We calculated the minimum direct gap and electron affinity of 8 films that contain oxygen. The method was PBE+D3, and the program was Quantum ESPRESSO. The results fill the table below. The atom positions and cell shapes come from an earlier relaxation with PBE.

```json
[
  {"crystal": "NaBiO2(001)", "crystal structure": "C2/c", "film": "9.6 Å", "minimum direct gap (eV)": 1.957, "electron affinity (eV)": 2.615},
  {"crystal": "Lu2O3(0001)", "crystal structure": "P-3m1", "film": "17.3 Å", "minimum direct gap (eV)": 3.986, "electron affinity (eV)": 2.626},
  {"crystal": "MgZnO2(10-10)", "crystal structure": "R-3m", "film": "5.3 Å", "minimum direct gap (eV)": 1.080, "electron affinity (eV)": 3.776},
  {"crystal": "ZnO(10-10)", "crystal structure": "wurtzite", "film": "5.7 Å", "minimum direct gap (eV)": 1.335, "electron affinity (eV)": 4.527},
  {"crystal": "MgZn2O3(010)", "crystal structure": "Imm2", "film": "19.6 Å", "minimum direct gap (eV)": 1.559, "electron affinity (eV)": 4.581},
  {"crystal": "SiO2(0001)", "crystal structure": "P3_221", "film": "11.0 Å", "minimum direct gap (eV)": 3.642, "electron affinity (eV)": 4.785},
  {"crystal": "Cd2As2O7(110)", "crystal structure": "C2/m", "film": "16.7 Å", "minimum direct gap (eV)": 1.990, "electron affinity (eV)": 5.458},
  {"crystal": "SiGeO4(010)", "crystal structure": "Cmmm", "film": "6.2 Å", "minimum direct gap (eV)": 2.320, "electron affinity (eV)": 5.641}
]
```

In this set, the electron affinity does not track the minimum direct gap. The two seem unrelated. NaBiO2(001) and Cd2As2O7(110) nearly match in minimum direct gap (1.957 eV and 1.990 eV). Their electron affinity values, 2.615 eV and 5.458 eV, are far apart. Group the crystals by whether they contain zinc. The 3 that do have a mean minimum direct gap of 1.325 eV. The others have 2.779 eV. Lu2O3(0001) has the largest minimum direct gap in the table, at 3.986 eV. MgZnO2(10-10) has the smallest, at 1.080 eV.